# Computed maximum zone-centre phonon frequency without LO shift and minimum optical phonon frequency of crystals that contain oxygen

Using MACE at the MACE-MPA-0+D3(BJ) level, we obtain the maximum zone-centre phonon frequency without LO shift and minimum optical phonon frequency of 7 crystals that contain oxygen, listed in the table.

\begin{tabular}{lrrr}
\hline
crystal & structure & max. phonon at Γ, no LO shift (cm⁻¹) & min. optical phonon at Γ (cm⁻¹) \\
\hline
SrTi2B2O7 & R32 & 1139.1 & 33.69 \\
LaAlSi2O7 & C2 & 960.8 & 93.18 \\
Rb2Ag2SiGeO6 & C2 & 945.4 & 21.07 \\
Y3NbO7 & Cmcm & 872.5 & -92.58 \\
CsZr2BiO6 & P4/mmm & 777.5 & -161.92 \\
Ba2SrTi3O9 & P-3m1 & 765.8 & -161.05 \\
Sr2TaBiO6 & P2\_1/c & 725.7 & -148.70 \\
\hline
\end{tabular}

In most cases a higher maximum zone-centre phonon frequency without LO shift comes with a higher minimum optical phonon frequency. A case that does not fit is the comparison of CsZr2BiO6 (maximum zone-centre phonon frequency without LO shift 777.5 cm⁻¹, minimum optical phonon frequency -161.92 cm⁻¹) with Sr2TaBiO6 (maximum zone-centre phonon frequency without LO shift 725.7 cm⁻¹, minimum optical phonon frequency -148.70 cm⁻¹), where the higher maximum zone-centre phonon frequency without LO shift is accompanied by a lower minimum optical phonon frequency. SrTi2B2O7 has the highest maximum zone-centre phonon frequency without LO shift in the table (1139.1 cm⁻¹), and Sr2TaBiO6 has the lowest maximum zone-centre phonon frequency without LO shift (725.7 cm⁻¹). In this table, a negative frequency stands for an imaginary one. An imaginary frequency shows that the structure is not stable in this form. These results say nothing about whether all the crystals can be made. Some of them have never left the page.